For 17 point defects in crystals that contain aluminium we ran PBE calculations in CP2K 2026.2. The table shows the resulting substitution energy and density of states near the Fermi level.

| crystal | crystal structure | defect | substitution energy (eV) | DOS within 0.4 eV of the Fermi level (states/eV per atom) |
|---|---|---|---|---|
| Ti6Al16Ir7 | Fm-3m | Nb-doped, cell of 29 atoms | 0.00 | 0.393 |
| Al2NiRu | P4/mmm | Cu-doped, cell of 32 atoms | 0.92 | 0.369 |
| NbAl2Ni | I-4m2 | Hg-doped, cell of 36 atoms | 1.72 | 0.805 |
| AlNiCuAg | F-43m | Ge-doped, cell of 32 atoms | 0.92 | 0.413 |
| Al4W | I4/m | Ta-doped, cell of 25 atoms | -0.36 | 0.462 |
| Al3Ru2 | I4/mmm | Ga-doped, cell of 25 atoms | 0.68 | 0.323 |
| Al5W | P6_322 | Ga-doped, cell of 36 atoms | 0.31 | 0.184 |
| BaMg2Al2 | Cm | Si-doped, cell of 30 atoms | -0.20 | 0.482 |
| ZnAl3 | Cu3Au type | Cu-doped, cell of 32 atoms | -0.18 | 0.392 |
| TiTaAl6 | Cmmm | Sn-doped, +1.5% biaxial strain in the (001) plane, cell of 32 atoms | 1.26 | 0.298 |
| Al3Pt2 | P-3m1 | Ni-doped, cell of 30 atoms | 1.15 | 0.200 |
| TiNb3Al2C2 | P3m1 | N-doped, cell of 32 atoms | -1.28 | 0.379 |
| TiAlGa | I-4m2 | Sn-doped, cell of 24 atoms | 1.26 | 0.472 |
| Al3Ni2 | P-3m1 | Ga-doped, cell of 30 atoms | 0.32 | 0.294 |
| YAl2 | cubic Laves | Pb-doped, cell of 24 atoms | 0.93 | 0.451 |
| TiAl10Mo | R-3 | Ge-doped, cell of 48 atoms | 0.29 | 0.381 |
| TiAl4Cu | Cmmm | Li-doped, cell of 24 atoms | 0.57 | 0.501 |

Hg-doped NbAl2Ni comes out on top in substitution energy, at 1.72 eV, while N-doped TiNb3Al2C2 sits at the bottom with -1.28 eV. Knowing the density of states near the Fermi level of one of these crystals tells you little about its substitution energy. The density of states near the Fermi level of N-doped TiNb3Al2C2 (0.379 states/eV per atom) is very close to that of Ge-doped TiAl10Mo (0.381 states/eV per atom). Their substitution energy, -1.28 eV and 0.29 eV, is clearly different.

These are neutral defects. Atoms removed or added are exchanged with the pure elements, and the energies refer to that.